Density and mean nearest-neighbour distance, crystals that contain gold

This table gives 6 crystals that contain gold with their density and mean nearest-neighbour distance, calculated in VASP with PBEsol.

| crystal | structure | density (g/cm³) | mean nearest-neighbour distance (Å) |
|---|---|---|---|
| In2AuSb | F-43m | 9.71 | 3.123 |
| CuAu3Bi4 | P2/m | 12.89 | 2.789 |
| CdAu3Sn | P3m1 | 13.22 | 2.781 |
| Cd3Au9Sn2Pb | R3 | 13.50 | 2.771 |
| Mn2InAu | P4/mmm | 10.80 | 2.727 |
| Rb2GaAuCl6 | Fm-3m | 4.26 | 2.651 |

Density is highest for Cd3Au9Sn2Pb (13.50 g/cm³) and lowest for Rb2GaAuCl6 (4.26 g/cm³). No clear relation between mean nearest-neighbour distance and density shows in this table.